On the layer spacing and mean nearest-neighbour distance of sheets that contain tungsten

Calculations with PET-OMat-S+D3(BJ) in UPET yield the layer spacing and mean nearest-neighbour distance of 9 sheets that contain tungsten, which the table collects.

| crystal | form | layer spacing (Å) | mean nearest-neighbour distance (Å) |
|---|---|---|---|
| WMoTe4 | 3 layers | 6.8785 | 2.72 |
| W2TeSe3 | 2 layers | 6.6450 | 2.57 |
| WMoTeSe3 | 2 layers | 6.5974 | 2.56 |
| WMoSe4 | 3 layers | 6.4232 | 2.53 |
| WSeS | 3 layers | 6.3342 | 2.45 |
| W2MoSe2S4 | 2 layers | 6.2492 | 2.43 |
| WS2 | turned 180°, S over W | 6.1601 | 2.41 |
| WS3 | 3 layers | 5.4807 | 2.23 |
| HfW2O8 | 3 layers | 6.2130 | 1.82 |

The largest mean nearest-neighbour distance in the table belongs to WMoTe4, the smallest mean nearest-neighbour distance to HfW2O8. In most cases, where the layer spacing is larger, the mean nearest-neighbour distance is larger too. Compare HfW2O8 and WS2: the first has the larger layer spacing, 6.2130 Å against 6.1601 Å, but its mean nearest-neighbour distance is smaller, 1.82 Å against 2.41 Å. Similar layer spacings, 6.1601 Å and 6.2130 Å, go with clearly different mean nearest-neighbour distances in WS2 and HfW2O8: 2.41 Å and 1.82 Å.